## Calculated formation energy, mean nearest-neighbour distance, density and bulk modulus of crystals of space group Cm

Runs with PET-OMAD-S in UPET give the formation energy, mean nearest-neighbour distance, density and bulk modulus of 9 crystals of space group Cm shown below.

| crystal | formation energy (eV/atom) | mean nearest-neighbour distance (Å) | density (g/cm³) | bulk modulus (GPa) |
|---|---|---|---|---|
| Pd5Pt3Si4Ge4 | −0.6023 | 2.4534 | 10.31 | 156 |
| TiW2Si3Ge3 | −0.2993 | 2.6181 | 9.26 | 169 |
| KLiAg6Se4 | −0.3318 | 2.6776 | 6.20 | 27 |
| GeSn2TeSe3 | −0.2699 | 2.7751 | 6.14 | 44 |
| In2IBr | −0.6299 | 3.0934 | 5.56 | 20 |
| Mg6Bi3Sb | −0.2748 | 2.9188 | 5.49 | 38 |
| Zn6TeS5 | −0.7187 | 2.3395 | 4.58 | 69 |
| YScAl4N6 | −1.5394 | 1.9348 | 3.78 | 171 |
| Al6SbAs4P | −0.3846 | 2.4389 | 3.64 | 66 |

As a rule, where the bulk modulus is higher, the mean nearest-neighbour distance is smaller. Not every pair follows the rule. The bulk modulus of TiW2Si3Ge3 is higher than that of Zn6TeS5, 169 GPa against 69 GPa, yet its mean nearest-neighbour distance, 2.6181 Å, is larger than that of Zn6TeS5, 2.3395 Å. Of all entries, In2IBr shows the lowest bulk modulus, 20 GPa, and YScAl4N6 the highest bulk modulus, 171 GPa.